Density of states near the Fermi level and defect formation energy for a set of point defects in crystals that contain aluminium

This table records the density of states near the Fermi level and defect formation energy calculated for 8 point defects in crystals that contain aluminium. ABINIT 10.8.3 was used with PBEsol throughout.

<table>
<tr><th>crystal</th><th>crystal structure</th><th>defect</th><th>DOS within 0.4 eV of the Fermi level (states/eV per atom)</th><th>defect formation energy (eV)</th></tr>
<tr><td>Al5Co2</td><td>P6_3/mmc</td><td>Al vacancy (next to 6 Al and 6 Co), cell of 27 atoms</td><td>0.4</td><td>2.442</td></tr>
<tr><td>MgAlB4</td><td>Immm</td><td>Al vacancy, cell of 23 atoms</td><td>0.2</td><td>2.274</td></tr>
<tr><td>TiAl2</td><td>Cmcm</td><td>Al vacancy (next to 6 Al and 6 Ti), cell of 35 atoms</td><td>0.7</td><td>1.740</td></tr>
<tr><td>Ti4AlGaC2</td><td>P-6m2</td><td>Ti-on-Al antisite, cell of 32 atoms</td><td>0.5</td><td>1.250</td></tr>
<tr><td>AlPtMo6</td><td>Pm-3</td><td>Pt-on-Al antisite, cell of 32 atoms</td><td>0.7</td><td>0.663</td></tr>
<tr><td>YAl2</td><td>cubic Laves</td><td>Y vacancy, cell of 23 atoms</td><td>0.5</td><td>0.636</td></tr>
<tr><td>ScAl3</td><td>Cu3Au type</td><td>Sc-on-Al antisite, cell of 32 atoms</td><td>0.4</td><td>0.037</td></tr>
<tr><td>LiAl</td><td>R-3m</td><td>Li-on-Al antisite, +2% biaxial strain in the (111) plane, cell of 32 atoms</td><td>0.2</td><td>-0.458</td></tr>
</table>

In this set of crystals, the density of states near the Fermi level gave no clear indication of the defect formation energy. The defect formation energy ranged from -0.458 eV for the Li-on-Al antisite in LiAl to 2.442 eV for the Al vacancy in Al5Co2. The defects carried no charge. Their energies referred to exchange of atoms with the pure elements.